### Table of defect formation energy and outward shift of the neighbours for point defects in crystals that contain oxygen

We consider 8 point defects in crystals that contain oxygen. For each of them, defect formation energy and outward shift of the neighbours were calculated with SevenNet-0, using SevenNet.

```
crystal     crystal structure                                               defect  defect formation energy (eV)  mean outward shift of neighbours (Å)
Ba2ZrHfO6              P4/mmm  O vacancy (next to 1 Hf and 1 Zr), cell of 29 atoms                          6.77                                 0.055
ScAl3O6                    R3                         Sc vacancy, cell of 39 atoms                         11.92                                 0.134
Mg2Al3GaO8               R-3m                  Al-on-Mg antisite, cell of 28 atoms                          1.39                                -0.116
HfTiSi2O8               I-4m2    Hf-on-Si antisite (site 2 of 2), cell of 36 atoms                          1.10                                 0.162
MgTaNbO6              P-42_1m                  Nb-on-Ta antisite, cell of 36 atoms                          1.22                                 0.013
YTaO4                    P2/c                   Y-on-Ta antisite, cell of 24 atoms                          4.10                                 0.204
MgZn3O4                 Pm-3m           O vacancy (next to 6 Zn), cell of 31 atoms                          4.46                                -0.120
Si3GeO8                  Pmmm            O vacancy (site 4 of 4), cell of 35 atoms                          6.80                                 0.073
```

Now we compare the outward shift of the neighbours with the defect formation energy. In this table, no clear relation between them can be seen. Some crystals here contain magnesium, namely 3 of them. Their outward shift of the neighbours averages -0.074 Å. The rest average 0.126 Å. We consider neutral defects only. Each energy assumes that atoms are exchanged with the pure elements.